**Summary of formation energy, volume per atom and density across crystals that contain zirconium**

For 9 crystals that contain zirconium, the table lists formation energy, volume per atom and density. These are calculated values, obtained with PBE in VASP 6.6.1. The mean atomic mass isn't a calculated result, of course: it follows directly from the formula.

```json
[
  {"crystal": "Zr4Hf3N7 (Immm)", "formation energy (eV/atom)": -1.765, "volume per atom (Å³)": 11.938, "mean atomic mass (u)": 71.32, "density (g/cm³)": 9.919},
  {"crystal": "Zr2HfCN2 (C2)", "formation energy (eV/atom)": -1.541, "volume per atom (Å³)": 12.295, "mean atomic mass (u)": 66.83, "density (g/cm³)": 9.025},
  {"crystal": "ZrHfGe2 (Pmmm)", "formation energy (eV/atom)": -0.538, "volume per atom (Å³)": 19.174, "mean atomic mass (u)": 103.74, "density (g/cm³)": 8.985},
  {"crystal": "ZrTiGe2 (Pmmn)", "formation energy (eV/atom)": -0.538, "volume per atom (Å³)": 17.946, "mean atomic mass (u)": 71.09, "density (g/cm³)": 6.578},
  {"crystal": "Zr2NbSnTe8 (P2/m)", "formation energy (eV/atom)": -0.544, "volume per atom (Å³)": 31.834, "mean atomic mass (u)": 117.91, "density (g/cm³)": 6.150},
  {"crystal": "ZrGeO3 (P4mm)", "formation energy (eV/atom)": -2.274, "volume per atom (Å³)": 14.446, "mean atomic mass (u)": 42.37, "density (g/cm³)": 4.870},
  {"crystal": "ZrTi2NbO8 (Imm2)", "formation energy (eV/atom)": -3.004, "volume per atom (Å³)": 11.656, "mean atomic mass (u)": 33.99, "density (g/cm³)": 4.842},
  {"crystal": "ZrSi5N8 (I-4)", "formation energy (eV/atom)": -0.954, "volume per atom (Å³)": 10.722, "mean atomic mass (u)": 24.55, "density (g/cm³)": 3.802},
  {"crystal": "CaZrSeC (P3m1)", "formation energy (eV/atom)": -0.486, "volume per atom (Å³)": 26.503, "mean atomic mass (u)": 55.57, "density (g/cm³)": 3.482}
]
```

Of all the crystals here, CaZrSeC has the highest formation energy (-0.486 eV/atom) and ZrTi2NbO8 the lowest (-3.004 eV/atom). In most cases a higher formation energy goes with a larger volume per atom, although there are exceptions.

Take ZrSi5N8 and ZrGeO3, which do not fit: the formation energy of ZrSi5N8 is higher (-0.954 eV/atom, against -2.274 eV/atom for ZrGeO3), whilst its volume per atom is smaller (10.722 Å³, against 14.446 Å³). ZrHfGe2 and Zr2NbSnTe8 have almost the same formation energy (-0.538 eV/atom and -0.544 eV/atom), but their volume per atom differs clearly (19.174 Å³ against 31.834 Å³). As is usual with PBE, volumes come out a little larger than measured, which makes the densities slightly too low.